The table lists the minimum direct gaps of 8 crystals that contain barium, calculated with PBEsol in FLEUR. The structures had been relaxed with PBE before these calculations. The mean atomic mass was obtained from the formula of each crystal, not calculated.

```
crystal    structure  minimum direct gap (eV)  mean atomic mass (u)
Ba3SrO4        Pm-3m                      2.1                    70
BaSn2PbO6       Pmm2                      1.3                    68
BaLiBi         P-62m                      0.5                   118
BaMg2As2       P-3m1                      1.3                    67
Ba2ZrTiO6       P4mm                      2.4                    51
Ba2TaAlO6     P4/mmm                      1.3                    58
BaCl2       fluorite                      5.5                    69
Ba3Se2S        P-6m2                      2.2                   100
```

Values of minimum direct gap range from 0.5 eV for BaLiBi to 5.5 eV for BaCl2. Knowing the mean atomic mass of a crystal here says little about its minimum direct gap.